Calculated net spin moment per atom, density of states near the Fermi level and work function for films that contain cobalt

This table covers 8 films that contain cobalt. It shows net spin moment per atom, density of states near the Fermi level and work function. Each value is a PBEsol result from VASP.

| crystal | crystal structure | film | net moment per atom (μB) | DOS within 0.2 eV of the Fermi level (states/eV per atom) | work function (eV) |
|---|---|---|---|---|---|
| Mn2CoO3(001) | Immm | 13.4 Å | 1.9 | 0.66 | 3.83 |
| CoCu2Ag(11-20) | P-6m2 | 3.9 Å | 0.4 | 0.63 | 4.53 |
| FeCo(110) | Cmme | 9.1 Å | 2.1 | 1.03 | 4.53 |
| Fe3CoNiPd(010) | Cm | 7.2 Å | 1.8 | 1.00 | 4.69 |
| FeCoNi(010) | Imm2 | 5.3 Å | 1.8 | 1.26 | 4.78 |
| Co2Pd4Si3(010) | Amm2 | 5.2 Å | 0.2 | 0.71 | 4.84 |
| FeCo2Pt3(110) | P4/mmm | 5.6 Å | 1.4 | 1.39 | 5.19 |
| CoPt(001) | Pmma | 18.2 Å | 1.2 | 1.14 | 5.39 |

Of all the crystals here, CoPt(001) has the largest work function. Its value is 5.39 eV. The smallest work function is that of Mn2CoO3(001), 3.83 eV. As a rule, a higher density of states near the Fermi level goes with a larger work function. Some crystals may not follow it. FeCo(110) goes against this. Its density of states near the Fermi level is higher than that of Co2Pd4Si3(010), 1.03 states/eV per atom against 0.71 states/eV per atom. Yet its work function is smaller: 4.53 eV against 4.84 eV.